# Crystals of three elements: minimum direct gap and birefringence

Values for minimum direct gap and birefringence of 6 crystals of three elements come from LDA calculations run in Quantum ESPRESSO 7.5. Relaxation was done separately, with PBE. Mean atomic mass comes straight from the formula, not from the calculations.

| crystal | minimum direct gap (eV) | birefringence, extraordinary less ordinary index | mean atomic mass (u) |
|---|---|---|---|
| HfPtGe (half-Heusler) | 0.916 | 0.0000 | 149 |
| Cs2PtBr6 (Fm-3m) | 1.309 | 0.0000 | 104 |
| BaTiO3 (R3m) | 3.007 | −0.1434 | 47 |
| BaTiO3 (P4mm) | 2.296 | −0.2218 | 47 |
| Cs2PdCl6 (Fm-3m) | 1.363 | 0.0000 | 65 |
| YAuO2 (P6_3/mmc) | 2.668 | −0.0855 | 79 |

The minimum direct gap and the mean atomic mass tend to move in opposite directions: larger minimum direct gap, lower mean atomic mass. An exception: YAuO2 has a larger minimum direct gap than BaTiO3 (P4mm) (2.668 eV, 2.296 eV), and still its mean atomic mass is higher (79 u, 47 u).

At 3.007 eV, the minimum direct gap of BaTiO3 (R3m) is the largest here. The minimum direct gap of HfPtGe, 0.916 eV, is the smallest. The 3 crystals that contain oxygen have a mean minimum direct gap of 2.657 eV, the others 1.196 eV.